Each of the 9 point defects in crystals that contain aluminium below was calculated with PBE+D3(BJ) in VASP, and the table gives the resulting distance to the site's neighbours, maximum gap near the Fermi level and change in volume per atom.

| crystal | crystal structure | defect | mean distance to neighbours (Å) | max. gap near the Fermi level (eV) | change in volume (%) |
|---|---|---|---|---|---|
| AlN | rock salt | S-doped, cell of 32 atoms | 2.22 | 3.308 | 6.3 |
| AlBN2 | Cm | 16.7% Zn | 1.95 | 3.023 | 5.7 |
| Al3AsP2 | P3m1 | Sb-doped, cell of 48 atoms | 2.57 | 1.348 | 1.6 |
| Al2Se2BrCl | Pmm2 | 6.25% Sb, −1.2% biaxial strain in the (001) plane | 2.68 | 0.526 | 1.0 |
| MgAl2Se2S2 | R-3m | Cl-doped, −2.4% biaxial strain in the (0001) plane, cell of 28 atoms | 2.63 | 0.804 | 0.4 |
| Al2Cu2Bi2S3Cl8 | P6_3/m | Sn-doped, cell of 34 atoms | 2.82 | 0.991 | -0.2 |
| Al2Te3 | R3 | 25% Mg | 2.84 | 0.405 | -0.3 |
| Al4TeSeS2 | P3m1 | P-doped, cell of 32 atoms | 2.34 | 0.628 | -0.9 |
| AlBPN | P-6m2 | 25% Ti, +1.5% biaxial strain in the (0001) plane | 1.90 | 0.458 | -5.2 |

The maximum gap near the Fermi level and the change in volume per atom tend to go together. A larger maximum gap near the Fermi level usually comes with a larger change in volume per atom. Compare Sn-doped Al2Cu2Bi2S3Cl8 and Al2Se2BrCl with 6.25% Sb: the maximum gap near the Fermi level is 0.991 eV for Sn-doped Al2Cu2Bi2S3Cl8 and 0.526 eV for Al2Se2BrCl with 6.25% Sb, while the change in volume per atom is -0.2 % and 1.0 %. So here the larger maximum gap near the Fermi level goes with the smaller change in volume per atom.